Overview of the calculated effective electron mass and minimum direct gap of crystals that contain tantalum

Calculations with PBEsol in GPAW were carried out for 6 crystals that contain tantalum. The resulting effective electron mass and minimum direct gap are summarized in the table. The calculations were carried out on structures that had already been relaxed with r2SCAN. The mean atomic mass listed in the table is obtained from the formula alone, not from the calculations.

```
crystal     structure  mean atomic mass (u)  electron mass (mₑ)  minimum direct gap (eV)
TaAu3Te2S2       Cmm2                136.40                0.24                      1.2
ScTaPb2O6        Pmm2                 73.63                0.33                      2.6
LiTa2AgSe6         R3                 95.05                0.47                      0.8
LiTa2AgS6          R3                 66.91                0.48                      1.0
TaPb2BiO6        Pmm2                 90.03                0.56                      1.6
Ta3NbN4O4          Cm                 62.98                1.50                      2.2
```

- The effective electron mass is largest for Ta3NbN4O4 (1.50 mₑ) and smallest for TaAu3Te2S2 (0.24 mₑ).
- Across the table, a higher mean atomic mass mostly coincides with a smaller effective electron mass.
- The tendency does not hold for LiTa2AgSe6 and ScTaPb2O6. With a mean atomic mass of 95.05 u, LiTa2AgSe6 exceeds ScTaPb2O6 (73.63 u), but its effective electron mass, 0.47 mₑ, is larger than that of ScTaPb2O6, 0.33 mₑ.
- When the table is divided into the 3 crystals that contain oxygen and the others, mean effective electron masses of 0.80 mₑ and 0.40 mₑ are found, respectively.

It should be kept in mind that such calculations do not establish whether each of these crystals can be synthesized. Some are known only as computed structures.